The table below lists the maximum atomic spin moment and maximum gap near the Fermi level of 7 point defects in crystals that contain indium, as calculated with LDA in VASP 6.6.1. The structures used here were relaxed beforehand with PBEsol, a separate method from the one used for the properties.

```json
[
  {"crystal": "InCuO2", "crystal structure": "R-3m", "defect": "Hg-doped, cell of 28 atoms", "max. spin moment of an atom (μB)": 0.10, "max. gap near the Fermi level (eV)": 0.4},
  {"crystal": "ScInCdO4", "crystal structure": "R3m", "defect": "far pair of N dopants, cell of 28 atoms", "max. spin moment of an atom (μB)": 0.46, "max. gap near the Fermi level (eV)": 0.5},
  {"crystal": "AlGaInP3", "crystal structure": "C2", "defect": "In vacancy (site 2 of 2), cell of 35 atoms", "max. spin moment of an atom (μB)": 0.15, "max. gap near the Fermi level (eV)": 1.3},
  {"crystal": "AlInO3", "crystal structure": "P6_3/mmc", "defect": "In vacancy, cell of 29 atoms", "max. spin moment of an atom (μB)": 0.28, "max. gap near the Fermi level (eV)": 2.4},
  {"crystal": "Al3InO6", "crystal structure": "R3", "defect": "8.33% N", "max. spin moment of an atom (μB)": 0.48, "max. gap near the Fermi level (eV)": 2.4},
  {"crystal": "ScInSi2O7", "crystal structure": "C2", "defect": "Ga-doped, cell of 33 atoms", "max. spin moment of an atom (μB)": 0.30, "max. gap near the Fermi level (eV)": 3.3},
  {"crystal": "TiInF4", "crystal structure": "P-43m", "defect": "Ti-on-In antisite, cell of 24 atoms", "max. spin moment of an atom (μB)": 1.63, "max. gap near the Fermi level (eV)": 3.6}
]
```

Looking at the maximum atomic spin moment column, the Ti-on-In antisite in TiInF4 stands at the top with 1.63 μB, whereas Hg-doped InCuO2, at 0.10 μB, has the smallest maximum atomic spin moment of the table. For most pairs of crystals in the table, the one whose maximum gap near the Fermi level is larger also has the larger maximum atomic spin moment. The comparison between the In vacancy in AlInO3 and ScInCdO4 (far pair of N dopants) departs from this pattern, since the In vacancy in AlInO3 has the larger maximum gap near the Fermi level, 2.4 eV against 0.5 eV, while its maximum atomic spin moment is smaller, 0.28 μB against 0.46 μB.